The table holds 13 crystals that contain scandium. It lists their band gaps. VASP was used to compute these with r2SCAN+rVV10. The crystal structures were relaxed beforehand with PBEsol. The mean atomic mass is not a calculated result. It follows from the formula. Some of these crystals exist only on paper. Whether all of them can be made is not shown by such calculations.

| crystal | structure | mean atomic mass (u) | band gap (eV) |
|---|---|---|---|
| ScAl3C3 | P6_3/mmc | 23.13 | 0.25 |
| YScAlN3 | Imm2 | 33.81 | 0.95 |
| Sc2InN3 | C2/m | 41.13 | 1.21 |
| Sc2AlGa3P5N | P31m | 41.24 | 0.59 |
| LaScO3 | cubic perovskite | 46.37 | 3.24 |
| Sc2PBr | P4/mmm | 50.20 | 0.00 |
| LaScFeBiO6 | R3 | 54.47 | 1.79 |
| ScInSeS2 | P2/m | 60.57 | 0.26 |
| ScHfB2 | Pmc2_1 | 61.27 | 0.00 |
| ScTi6Ta | P-6m2 | 64.14 | 0.00 |
| MgScAg2 | Heusler | 71.25 | 0.00 |
| ScNb2 | P6_3/mmc | 76.92 | 0.00 |
| Sc3GaPb | Pm-3m | 82.36 | 0.00 |

Crystals with a higher mean atomic mass mostly have a smaller band gap. This is a tendency, not a strict rule. An exception: LaScFeBiO6 has a mean atomic mass of 54.47 u, above the 23.13 u of ScAl3C3. Its band gap, 1.79 eV, is larger than the 0.25 eV of ScAl3C3. Compare also LaScO3 with YScAlN3. The mean atomic mass is higher for LaScO3, at 46.37 u against 33.81 u. The band gap does not follow. For LaScO3 it is 3.24 eV, and for YScAlN3 it is 0.95 eV, so it is larger for LaScO3.